This table gives calculated values, not measured ones: the minimum direct gaps of 7 crystals of space group Fm-3m, obtained with G0W0@PBE in ABINIT. Before these calculations, we relax all crystal structures with r2SCAN. The mean atomic mass column derives from the formula of each crystal, not from the calculations.

```
crystal  minimum direct gap (eV)  mean atomic mass (u)
Li3Bi                       1.77                  57.4
Li3Sb                       3.22                  35.6
Na3Sb                       1.12                  47.7
Rb3Sb                       1.26                  94.5
Li3As                       3.37                  23.9
K3Bi                        0.68                  81.6
K3Sb                        1.41                  59.8
```

The minimum direct gap ranges from 0.68 eV for K3Bi to 3.37 eV for Li3As. A higher mean atomic mass tends to go with a smaller minimum direct gap in this table.

K3Sb departs from this tendency: its mean atomic mass is higher than that of Na3Sb (59.8 u against 47.7 u), yet its minimum direct gap is larger (1.41 eV against 1.12 eV). Replacing one element by the next heavier one in its group lowers the minimum direct gap at each step: Li3As 3.37 eV, Li3Sb 3.22 eV, Li3Bi 1.77 eV. For the 3 crystals that contain lithium, the mean minimum direct gap comes to 2.79 eV. The remaining crystals average 1.12 eV.